### The electron affinity, minimum direct gap and ionisation energy of films that contain magnesium

Here are 18 films that contain magnesium with their electron affinity, minimum direct gap and ionisation energy. None of these numbers were measured. They come from PBEsol calculations run in GPAW.

| crystal | crystal structure | film | electron affinity (eV) | minimum direct gap (eV) | ionisation energy (eV) |
|---|---|---|---|---|---|
| CaMgO4(001) | P2_1/c | 10.3 Å | 1.48 | 3.238 | 4.586 |
| CaMgO2(10-10) | R-3m | 4.6 Å | 1.80 | 1.896 | 3.570 |
| MgGeO3(0001) | R-3 | 9.2 Å | 2.01 | 3.960 | 5.853 |
| LiMgN(001) | Pnma | 10.0 Å | 2.44 | 0.587 | 2.898 |
| MgO(110) | rock salt | 13.4 Å | 2.50 | 2.182 | 4.683 |
| CaMg2Sb2(0001) | P-3m1 | 22.4 Å | 2.86 | 1.657 | 3.888 |
| Mg2Zn3F10(001) | – | 8 Å, Mg at the surface | 2.95 | 4.333 | 7.061 |
| MgZn2Te3(11-20) | P3m1 | 4.4 Å | 3.04 | 2.540 | 5.584 |
| CaMg2Bi2(0001) | P-3m1 | 15.2 Å | 3.14 | 0.663 | 3.802 |
| CaLi4MgSi2(11-20) | R3m | 9.0 Å | 3.27 | 0.243 | 3.450 |
| Mg2Si3GeN6(110) | – | 10 Å, Ge at the surface | 3.37 | 2.506 | 5.473 |
| Mg2Zn3Te5(100) | Imm2 | 8.8 Å | 3.37 | 2.095 | 5.467 |
| MgZn2SeS2(11-20) | P3m1 | 5.9 Å | 3.44 | 2.497 | 5.941 |
| Mg2Si(110) | antifluorite | 11.2 Å | 3.73 | 0.424 | 3.986 |
| MgZnSe2(11-20) | R3m | 8.2 Å | 3.73 | 2.260 | 5.990 |
| Mg5Si5Bi2As8(11-20) | – | 10 Å, Bi at the surface | 4.21 | 0.302 | 4.454 |
| Mg5Si5As8P2(11-20) | – | 10 Å, P at the surface | 4.31 | 0.460 | 4.771 |
| NaMgAs(101) | P4/nmm | 11.2 Å | 4.39 | 0.506 | 4.884 |

Sort the crystals by ionisation energy, and the minimum direct gap mostly climbs along with it. Mg5Si5As8P2(11-20) and CaMgO2(10-10) go against the trend. The ionisation energy is 4.771 eV for Mg5Si5As8P2(11-20) and 3.570 eV for CaMgO2(10-10). But the minimum direct gap is 0.460 eV for Mg5Si5As8P2(11-20) and 1.896 eV for CaMgO2(10-10), so it is smaller for Mg5Si5As8P2(11-20). A further case involves Mg2Zn3Te5(100) and CaMgO4(001). With an ionisation energy of 5.467 eV, Mg2Zn3Te5(100) is ahead of CaMgO4(001), which has 4.586 eV. But the minimum direct gap of Mg2Zn3Te5(100) comes to 2.095 eV, and that of CaMgO4(001) to 3.238 eV. So the minimum direct gap of Mg2Zn3Te5(100) is smaller. Split the table in two. The 5 crystals that contain zinc average 6.009 eV in ionisation energy, the rest 4.331 eV.